Lattice parameter a, Poisson's ratio, shear modulus and transverse speed of sound of crystals with the wurtzite structure

What follows is a table of lattice parameter a, Poisson's ratio, shear modulus and transverse speed of sound for 9 crystals with the wurtzite structure, computed with SevenNet-0 in SevenNet.

| crystal | a (Å) | Poisson's ratio | shear modulus (GPa) | transverse speed of sound (km/s) |
|---|---|---|---|---|
| CuO | 3.177 | 0.4361 | 17 | 1.71 |
| InSb | 4.679 | 0.3457 | 13 | 1.54 |
| WN | 2.922 | 0.4333 | 41 | 1.72 |
| InP | 4.213 | 0.2762 | 30 | 2.55 |
| ZnSe | 4.053 | 0.3260 | 23 | 2.12 |
| ZnTe | 4.370 | 0.3383 | 15 | 1.69 |
| ZnS | 3.850 | 0.3093 | 31 | 2.76 |
| ZnO | 3.289 | 0.3693 | 38 | 2.66 |
| NbN | 3.176 | 0.4072 | 40 | 2.46 |

In general, a larger lattice parameter a goes with a lower shear modulus in this table. InP goes against this: its lattice parameter a is larger than that of CuO (4.213 Å against 3.177 Å), yet its shear modulus is higher, 30 GPa against 17 GPa. InSb has the largest lattice parameter a here (4.679 Å), and WN the smallest (2.922 Å). Each heavier member of the group gives a larger value of lattice parameter a: ZnO 3.289 Å, ZnS 3.850 Å, ZnSe 4.053 Å, ZnTe 4.370 Å. Similar lattice parameter a doesn't guarantee similar shear modulus. For CuO and NbN, the lattice parameter a is 3.177 Å and 3.176 Å, while the shear modulus is 17 GPa and 40 GPa.